Films with (010) faces: minimum direct gap and electron affinity

We tabulate the minimum direct gap and electron affinity for 6 films with (010) faces. Every entry was calculated. The method is PBEsol, and the program is VASP 6.6.1. The geometry of each crystal was first relaxed with LDA.

| crystal | crystal structure | film | minimum direct gap (eV) | electron affinity (eV) |
|---|---|---|---|---|
| LaYSc2O6(010) | Cm | 6.8 Å | 2.799 | 1.673 |
| Si2Ge3Sn(010) | Imm2 | 12.0 Å, H-capped | 0.504 | 3.612 |
| BiSeI(010) | Pnma | 4.2 Å | 1.895 | 4.204 |
| Bi3SbTe4S2(010) | Cm | 8.5 Å | 0.523 | 4.216 |
| AlIn3As4(010) | Cm | 10.5 Å | 0.948 | 4.234 |
| NbAlO4(010) | Cmmm | 9.7 Å | 1.457 | 5.600 |

Knowing the electron affinity does not help to predict the minimum direct gap for these crystals. LaYSc2O6(010) has the largest minimum direct gap in the table, at 2.799 eV. Si2Ge3Sn(010) has the smallest, at 0.504 eV. BiSeI(010) has an electron affinity of 4.204 eV, and Bi3SbTe4S2(010) one of 4.216 eV. These are nearly equal. The minimum direct gap is 1.895 eV for BiSeI(010) but 0.523 eV for Bi3SbTe4S2(010).